Computed volume per atom, formation energy and density for crystals of four elements

Using the unnamed code at the LDA level, we calculated the volume per atom, formation energy and density of 10 crystals of four elements. The table summarizes the results. Mean atomic masses follow from the composition and are not outputs of the calculations. LDA usually gives volumes slightly smaller than measured ones, and hence densities slightly too high.

| crystal | structure | mean atomic mass (u) | volume per atom (Å³) | formation energy (eV/atom) | density (g/cm³) |
|---|---|---|---|---|---|
| Cd8SiGe2Sn | I4/mmm | 99.3 | 22.3 | 0.14 | 7.390 |
| Pt4TeSe4S3 | P3m1 | 110.0 | 19.3 | -0.02 | 9.445 |
| GaAsTeSe2 | R3m | 86.0 | 22.5 | -0.25 | 6.338 |
| GaBiTeSe2 | R3m | 112.8 | 25.1 | -0.29 | 7.480 |
| Ta3Co2NiSi3 | P3m1 | 89.3 | 14.4 | -0.41 | 10.284 |
| Nb3Co2NiSi3 | P3m1 | 59.9 | 14.4 | -0.41 | 6.895 |
| ZnCd3Te2Se2 | Cmm2 | 102.0 | 28.4 | -0.45 | 5.965 |
| YTi2CoH6 | Amm2 | 25.0 | 8.2 | -0.48 | 5.065 |
| MgZn3Pb2Se6 | P31m | 92.4 | 26.4 | -0.54 | 5.811 |
| TiSnSeO2 | Pmm2 | 55.5 | 16.3 | -1.79 | 5.661 |

Among these crystals, the formation energy of Cd8SiGe2Sn is highest, at 0.14 eV/atom. That of TiSnSeO2 is lowest, at -1.79 eV/atom. A higher formation energy mostly goes with a higher density. Compared with Ta3Co2NiSi3, Cd8SiGe2Sn has a higher formation energy, 0.14 eV/atom against -0.41 eV/atom, and nevertheless a lower density, 7.390 g/cm³ against 10.284 g/cm³.